Using r2SCAN in the unnamed code, we calculated the elastic constant C11, elastic constant C13 and Debye temperature of 8 crystals of space group P-6m2, and the results are listed below.

| crystal | C11 (GPa) | C13 (GPa) | elastic Debye temperature (K) |
|---|---|---|---|
| Al3Cd | 113.89 | 60.8 | 315.7 |
| TiAl2Rh | 208.16 | 108.2 | 498.7 |
| NbAlWC | 360.31 | 155.7 | 510.5 |
| TaVC2 | 503.94 | 142.2 | 515.5 |
| ZrTaN2 | 569.03 | 160.6 | 585.9 |
| HfNbV2N4 | 573.63 | 156.7 | 698.4 |
| Nb2WCN2 | 575.59 | 149.9 | 649.7 |
| VMo3N4 | 653.92 | 211.5 | 767.9 |

Crystals with a higher elastic constant C11 tend to have a higher Debye temperature as well, though there are exceptions. Counterexample: Nb2WCN2, elastic constant C11 575.59 GPa, Debye temperature 649.7 K, against HfNbV2N4, elastic constant C11 573.63 GPa, Debye temperature 698.4 K. The elastic constant C11 is higher for Nb2WCN2, the Debye temperature lower.